## Net spin moments per atom across a set of crystals that contain iron

For this exercise we calculated the net spin moments per atom of 8 crystals that contain iron with HSE03, using the unnamed code, and collected the results in the table. We did not relax the structures again, since they had already been relaxed with PBE. The column with the mean atomic mass comes straight from the formula, not from the calculations.

| crystal | net moment per atom (μB) | mean atomic mass (u) |
|---|---|---|
| FeO (rock salt) | 2.00 | 36 |
| FeCuSeO (P3m1) | 1.17 | 54 |
| GeFe2O4 (spinel) | 1.14 | 35 |
| YFeO3 (cubic perovskite) | 1.00 | 39 |
| Na2CrFeF6 (C2/m) | 0.80 | 27 |
| FeF3 (R-3c) | 0.00 | 28 |
| FeAgO2 (Cmcm) | 0.00 | 49 |
| FeO (NiAs type) | 0.00 | 36 |

We looked for a link between the net spin moment per atom and the mean atomic mass in this table and found none that is clear.